We computed the surface energy and mean nearest-neighbour distance of 9 films with (11-20) faces with SevenNet-l3i5 in SevenNet. The values are listed below.

| crystal | crystal structure | film | surface energy (J/m²) | mean nearest-neighbour distance (Å) |
|---|---|---|---|---|
| Zn2Cd2Te3Se(11-20) | R3m | 6.7 Å | 0.227 | 2.64 |
| FePd(11-20) | R-3m | 9.3 Å | 1.442 | 2.52 |
| AlP(11-20) | wurtzite | 7.8 Å | 0.830 | 2.35 |
| CoNiAs2(11-20) | P-3m1 | 9.0 Å | 0.990 | 2.33 |
| Fe2TeSe(11-20) | P-6m2 | 6.0 Å | 0.838 | 2.32 |
| ZrWC(11-20) | P3m1 | 4.7 Å | 2.907 | 2.12 |
| MgMnMo2N4(11-20) | P-3m1 | 5.7 Å | 1.869 | 1.96 |
| VN(11-20) | WC type | 5.4 Å | 2.842 | 1.95 |
| TaSiC2(11-20) | R3m | 9.6 Å | 1.756 | 1.92 |

- Among the crystals in the table, ZrWC(11-20) has the highest surface energy (2.907 J/m²) and Zn2Cd2Te3Se(11-20) has the lowest surface energy (0.227 J/m²).
- Looking down the table, one sees that the surface energy mostly runs opposite to the mean nearest-neighbour distance: crystals with a larger mean nearest-neighbour distance usually have a lower surface energy.
- A comparison of ZrWC(11-20) with TaSiC2(11-20) runs against this tendency: ZrWC(11-20) has a larger mean nearest-neighbour distance (2.12 Å against 1.92 Å), and yet its surface energy, 2.907 J/m², is higher than the 1.756 J/m² of TaSiC2(11-20).